**Calculated electron affinity, ionisation energy and band gap for films with (10-10) faces that contain tellurium**

GPAW 26.7.0 was used with HSE06@PBE to calculate electron affinity, ionisation energy and band gap. The calculations cover 11 films with (10-10) faces that contain tellurium. The table below gives the results. The crystal structures were relaxed beforehand with PBE.

```
crystal          crystal structure                     film  electron affinity (eV)  ionisation energy (eV)  band gap (eV)
Mg3Te2S(10-10)                   –   12 Å, S at the surface                     3.1                     6.2           3.10
HgTe(10-10)                 P3_221                    6.9 Å                     4.0                     5.2           1.22
Zn3TeS2(10-10)                   –  10 Å, Te at the surface                     3.3                     4.9           1.61
Zn3Te2O(10-10)                   –   11 Å, O at the surface                     4.4                     5.7           1.28
Zn4TeS3(10-10)                   –  13 Å, Te at the surface                     3.4                     4.9           1.54
CdTe(10-10)               wurtzite                    8.1 Å                     3.8                     5.8           2.00
Zn3Te2Se(10-10)                  –  11 Å, Se at the surface                     3.8                     6.0           2.20
ZnTe(10-10)                      –  11 Å, Te at the surface                     3.3                     5.7           2.37
MgTe(10-10)                      –  12 Å, Te at the surface                     3.1                     6.3           3.19
BeTe(10-10)               wurtzite                   13.8 Å                     2.8                     5.6           2.75
Mg3Te2Se(10-10)             P6_3mc                    7.8 Å                     3.2                     6.2           3.01
```

Sorting by electron affinity gives a rough picture of the band gap. Crystals with a larger electron affinity mostly have a smaller band gap. Zn3Te2Se(10-10) and Zn3TeS2(10-10) are an example of an exception. Although the electron affinity of Zn3Te2Se(10-10) is larger, at 3.8 eV against 3.3 eV, its band gap is larger, at 2.20 eV against 1.61 eV. The largest electron affinity in the table is that of Zn3Te2O(10-10), 4.4 eV. The smallest is that of BeTe(10-10), 2.8 eV. Consider the 3 crystals that contain magnesium. Their electron affinity averages 3.1 eV. The remaining crystals average 3.6 eV.